**Calculated work function, surface energy and density of states near the Fermi level: films that contain copper**

The table below collects the work function, surface energy and density of states near the Fermi level for 10 films that contain copper, computed with PBE in Quantum ESPRESSO.

| crystal | crystal structure | film | work function (eV) | surface energy (J/m²) | DOS within 0.2 eV of the Fermi level (states/eV per atom) |
|---|---|---|---|---|---|
| CuSi2P3(11-20) | P3m1 | 7.5 Å | 4.8 | 0.5 | 0.490 |
| BaCu(10-10) | P6_3/mmc | 7.8 Å | 2.7 | 0.6 | 0.830 |
| ZnCuSn(110) | Fmmm | 4.5 Å | 4.5 | 0.6 | 0.566 |
| CuAu3Sn4(100) | C2/m | 5.5 Å | 4.5 | 0.7 | 0.469 |
| Al2CuAg(11-20) | R3m | 7.2 Å | 4.3 | 1.0 | 0.333 |
| MgCu2O3(010) | Pmmn | 14.3 Å | 5.4 | 1.2 | 0.406 |
| NiCu4(001) | C2/m | 5.4 Å | 4.5 | 1.6 | 0.552 |
| ZnCu4(110) | I4/m | 12.3 Å | 4.3 | 1.6 | 0.319 |
| Cu2PdPt(010) | C2/m | 8.2 Å | 4.8 | 1.7 | 0.814 |
| NiCu2(100) | C2/m | 11.4 Å | 4.4 | 2.0 | 0.953 |

As for density of states near the Fermi level and surface energy, I can't see a clear link between them in these numbers. If we look down the density of states near the Fermi level column, NiCu2(100) has the highest density of states near the Fermi level, 0.953 states/eV per atom, while ZnCu4(110) has the lowest density of states near the Fermi level, 0.319 states/eV per atom. Look at BaCu(10-10) and Cu2PdPt(010). Their density of states near the Fermi level is nearly the same (0.830 states/eV per atom, 0.814 states/eV per atom), but the surface energy is not: 0.6 J/m² for BaCu(10-10), 1.7 J/m² for Cu2PdPt(010).